Distance to the site's neighbours and substitution energy of point defects in crystals that contain oxygen

The table below lists the distance to the site's neighbours and substitution energy of 10 point defects in crystals that contain oxygen, calculated with SevenNet-0 in SevenNet.

| crystal | crystal structure | defect | mean distance to neighbours (Å) | substitution energy (eV) |
|---|---|---|---|---|
| Si2N2O | Cmc2_1 | As-doped, cell of 30 atoms | 2.24 | 7.190 |
| ZnGa2O4 | spinel | Sb-doped, cell of 28 atoms | 2.15 | 3.065 |
| Ba2ScTaO6 | Amm2 | Cl-doped, cell of 30 atoms | 2.50 | 2.609 |
| HfNb3O8 | Immm | N-doped, cell of 24 atoms | 2.07 | 3.019 |
| BaSrO2 | P4/mmm | Cs-doped, cell of 32 atoms | 2.85 | 3.920 |
| SnO2 | – | In-doped, sheet, cell of 36 atoms | 2.21 | 0.687 |
| SrTiO3 | cubic perovskite | Pb-doped, cell of 35 atoms | 2.82 | 4.247 |
| ScAlIn2O6 | R3 | Y-doped, cell of 40 atoms | 2.24 | -1.079 |
| Cd2SnO4 | Imma | F-doped, cell of 28 atoms | 2.38 | -0.974 |
| SrCuO2 | Cmcm | K-doped, cell of 32 atoms | 2.76 | 2.790 |

The substitution energy ranges from -1.079 eV for Y-doped ScAlIn2O6 to 7.190 eV for As-doped Si2N2O. No clear connection between the substitution energy and the distance to the site's neighbours can be seen among these crystals. Each defect is taken as neutral, and its energy is computed for atoms exchanged with the pure elements.